Band gaps of crystals of three elements: calculated values

Listed below are 13 crystals of three elements with their band gaps, calculated in PySCF 2.15.1 at the LDA level. The crystal structures were relaxed beforehand with PBE. The calculations do not determine the mean atomic mass, which the formula gives.

```
crystal,structure,mean atomic mass (u),band gap (eV)
Eu2CdHg,Heusler,154.2,0.00
SiGeSn2,P3m1,84.5,0.00
NiPdGe,P4/nmm,79.2,0.00
Y4P2Se3,P-43m,72.7,0.24
GaInP2,P-4m2,61.6,0.50
PbTiO3,P4mm,60.6,1.86
GaIn3N4,P6_3mc,58.8,0.00
TaSiC2,P3m1,58.3,0.00
Al2SbP,R3m,51.7,0.21
Al2AsP,P-4m2,40.0,1.28
Al4GaP5,R3m,33.3,1.50
Si2GeN4,P2_1/m,26.4,3.47
LiAlO2,P3m1,16.5,1.85
```

As a tendency, the crystals with the larger band gaps have the lower mean atomic masses. Compared with TaSiC2, Y4P2Se3 has a larger band gap (0.24 eV against 0.00 eV) but a mean atomic mass that is higher (72.7 u against 58.3 u). This pair runs against the tendency. A further exception concerns PbTiO3 and Al2SbP: PbTiO3 has the larger band gap (1.86 eV against 0.21 eV), yet its mean atomic mass is higher (60.6 u against 51.7 u).

LDA usually gives band gaps below the measured values.